Computed electron affinity, minimum direct gap and ionisation energy of films that contain magnesium

The following table gives the electron affinity, minimum direct gap and ionisation energy for 11 films that contain magnesium. These values come from PBEsol+D3 calculations carried out in SIESTA. The geometries entering these calculations had been relaxed with PBEsol.

```
crystal	crystal structure	film	electron affinity (eV)	minimum direct gap (eV)	ionisation energy (eV)
Na2MgCl4(100)	Pbam	13.7 Å	2.36	4.12	6.5
MgZnTe2(11-20)	R3m	4.4 Å	2.68	2.97	5.7
MgZnCd2S4(010)	Cm	6.0 Å	3.54	2.66	6.2
MgSiN2(100)	Pna2_1	13.2 Å	2.37	2.41	4.7
Mg2HgTe2Se(100)	Imm2	4.5 Å	3.32	2.25	5.6
MgZn4S5(100)	I-4	8.6 Å	4.08	1.79	5.9
MgZn5O6(10-10)	P31m	9.7 Å	4.32	1.74	6.1
MgCd3S4(010)	P2_1/m	3.8 Å	4.09	1.36	5.5
Mg3P2(11-20)	P-3m1	8.3 Å	3.26	0.97	4.2
MgZnO2(10-10)	R-3m	5.2 Å	3.18	0.70	3.9
Mg3ZnS4(11-20)	R-3m	5.5 Å	4.00	0.38	4.3
```

Na2MgCl4(100) has the largest minimum direct gap in the table, and Mg3ZnS4(11-20) has the smallest minimum direct gap. A larger minimum direct gap is, in most cases, accompanied by a higher ionisation energy. Compared with MgZn5O6(10-10), MgSiN2(100) has a larger minimum direct gap (2.41 eV against 1.74 eV) but a lower ionisation energy (4.7 eV against 6.1 eV), contrary to the trend.